Surface energy and mean nearest-neighbour distance of films that contain yttrium

The table below lists surface energy and mean nearest-neighbour distance for 10 films that contain yttrium. All values were calculated with PBEsol in GPAW.

\begin{tabular}{lrrrr}
\hline
crystal & crystal structure & film & surface energy (J/m²) & mean nearest-neighbour distance (Å) \\
\hline
LaYO3(11-20) & P3m1 & 5.7 Å & 1.272 & 2.19 \\
YInN2(001) & I4\_1/amd & 7.0 Å & 1.121 & 2.29 \\
Y4InN5(010) & Immm & 9.7 Å & 1.051 & 2.33 \\
YCuAsP(100) & P4/nmm & 5.7 Å & 1.534 & 2.52 \\
YSi2(11-20) & P6/mmm & 6.1 Å & 0.827 & 2.57 \\
YAuSn(110) & half-Heusler & 4.7 Å & 1.264 & 2.77 \\
CsYHgSe3(110) & Cmcm & 8.1 Å & 0.351 & 2.78 \\
YAuPb(110) & half-Heusler & 7.1 Å & 1.208 & 2.90 \\
YGa3(111) & Cu3Au type & 9.7 Å & 1.081 & 2.91 \\
Y3Au2(100) & P4/mbm & 12.1 Å & 1.282 & 2.91 \\
\hline
\end{tabular}

Among these crystals, YCuAsP(100) has the highest surface energy (1.534 J/m²) and CsYHgSe3(110) the lowest (0.351 J/m²). Across these crystals, the mean nearest-neighbour distance gives little guide to the surface energy. For YAuSn(110) and CsYHgSe3(110), the mean nearest-neighbour distance is almost the same (2.77 Å and 2.78 Å), while the surface energy differs markedly (1.264 J/m² and 0.351 J/m²).